## Crystals of space group P4mm and their calculated shear modulus, Debye temperature and elastic constant C33

The table below gives the shear modulus, Debye temperature and elastic constant C33 of 16 crystals of space group P4mm, as calculated with MACE-MPA-0 in MACE.

```
crystal     shear modulus (GPa)  elastic Debye temperature (K)  C33 (GPa)
SrTaRu2Si2                   34                         263.21         59
TiSnPb2O6                    31                         276.00         70
KNbSO2                       32                         379.16         75
ZnPdRuPb                     27                         198.87        120
TiAlCu2                      51                         405.19        156
Ta4CBr                       46                         241.86        190
NbAlNiRu                     59                         371.58        215
BaCaHf2O6                    55                         376.49        223
FeCo3Ni3Pd                   91                         461.92        275
FeCo2Ni4Pt                   96                         438.49        286
NbAlCoCu                     75                         442.86        286
MnFeNi9Pt                    96                         457.18        290
BaCaNb2O6                    64                         473.53        291
VSiGe                        97                         547.95        305
TiTaNbRu9                    93                         386.67        326
WMoSi2Ge2                   149                         543.51        396
```

As a rule, the elastic constant C33 and the shear modulus rise together in this table, although individual crystals may depart from this. Compare ZnPdRuPb and SrTaRu2Si2: the elastic constant C33 is higher for ZnPdRuPb (120 GPa against 59 GPa), whereas the shear modulus of ZnPdRuPb is lower (27 GPa against 34 GPa). This does not follow the tendency. The values of shear modulus lie between 27 GPa, found for ZnPdRuPb, and 149 GPa, found for WMoSi2Ge2.